### Formation energy, density and mean nearest-neighbour distance of crystals of space group Amm2

For 14 crystals of space group Amm2 I give here the formation energy, density and mean nearest-neighbour distance. The values come from my own calculations with PBEsol, run in the unnamed code. Mean atomic masses are taken from the formula of each crystal. They are not calculated results.

| crystal | formation energy (eV/atom) | density (g/cm³) | mean atomic mass (u) | mean nearest-neighbour distance (Å) |
|---|---|---|---|---|
| Ti5VO10 | -2.93 | 4.14 | 28.1 | 1.92 |
| LiMg14Ti | 0.05 | 1.89 | 24.7 | 3.06 |
| La2AuPt3Sn4 | -0.78 | 11.21 | 153.5 | 2.80 |
| Ta5Nb3N8 | -1.28 | 12.88 | 81.0 | 2.19 |
| In3Ni5AgAu7 | -0.01 | 14.12 | 132.8 | 2.64 |
| LiY3Mg3Ag2 | -0.08 | 4.45 | 62.5 | 2.89 |
| AgAu2PdPt2 | 0.00 | 17.47 | 166.4 | 2.77 |
| ZrHf3Se8 | -1.05 | 7.56 | 104.9 | 2.65 |
| KHf2FeO6 | -2.46 | 6.64 | 54.8 | 2.06 |
| Zr2Hf2TaNbN6 | -1.65 | 11.06 | 74.8 | 2.21 |
| MgHgH3F | -0.55 | 5.74 | 41.2 | 1.90 |
| Ti3VMn4B4 | -0.51 | 6.41 | 38.1 | 2.15 |
| Y2AlFe2Sb | -0.34 | 6.29 | 73.0 | 2.65 |
| Al3NiCuRh | -0.50 | 6.51 | 51.0 | 2.45 |

On the whole, the formation energy is higher where the mean nearest-neighbour distance is larger. The tendency does not hold for La2AuPt3Sn4 and In3Ni5AgAu7: with 2.80 Å the mean nearest-neighbour distance of La2AuPt3Sn4 is larger than the 2.64 Å of In3Ni5AgAu7, while the formation energy of La2AuPt3Sn4, -0.78 eV/atom, is lower than that of In3Ni5AgAu7, -0.01 eV/atom. A near match in mean nearest-neighbour distance (1.92 Å for Ti5VO10, 1.90 Å for MgHgH3F) does not bring a match in formation energy, which is -2.93 eV/atom and -0.55 eV/atom respectively.

I cannot tell from these calculations whether every one of these crystals can be made. Some are known only on paper.